The values in the table are the mean nearest-neighbour distance and reflectance at 589 nm of 9 crystals that contain barium, each calculated with SCAN in VASP.

| crystal | structure | mean nearest-neighbour distance (Å) | reflectance at 589 nm (%) |
|---|---|---|---|
| Ba3PbO4 | Amm2 | 2.5206 | 17.07 |
| Ba3SnO4 | Amm2 | 2.4258 | 16.48 |
| Ba2SnO4 | I4/mmm | 2.2321 | 11.85 |
| BaTa2Bi2O9 | I4/mmm | 2.1105 | 18.54 |
| BaTiO3 | P4mm | 2.0990 | 18.80 |
| BaHfSb2O8 | P-3m1 | 1.9630 | 9.81 |
| BaHfAs2O8 | P-3m1 | 1.8121 | 8.28 |
| BaHfP2O8 | P-3m1 | 1.6832 | 7.01 |
| BaHfN2O8 | P-3m1 | 1.5423 | 8.80 |

No crystal in the table exceeded the reflectance at 589 nm of BaTiO3, which came to 18.80 %, and none fell below the 7.01 % of BaHfP2O8. The reflectance at 589 nm and the mean nearest-neighbour distance tended to go up together in this table. The tendency did not hold for BaTiO3 and Ba3SnO4. Although BaTiO3 had the higher reflectance at 589 nm, 18.80 % against 16.48 %, its mean nearest-neighbour distance was smaller (2.0990 Å against 2.4258 Å). The series BaHfN2O8 8.80 %, BaHfP2O8 7.01 %, BaHfAs2O8 8.28 %, BaHfSb2O8 9.81 % replaced one element by the next one down its group, but the reflectance at 589 nm did not change in one direction only.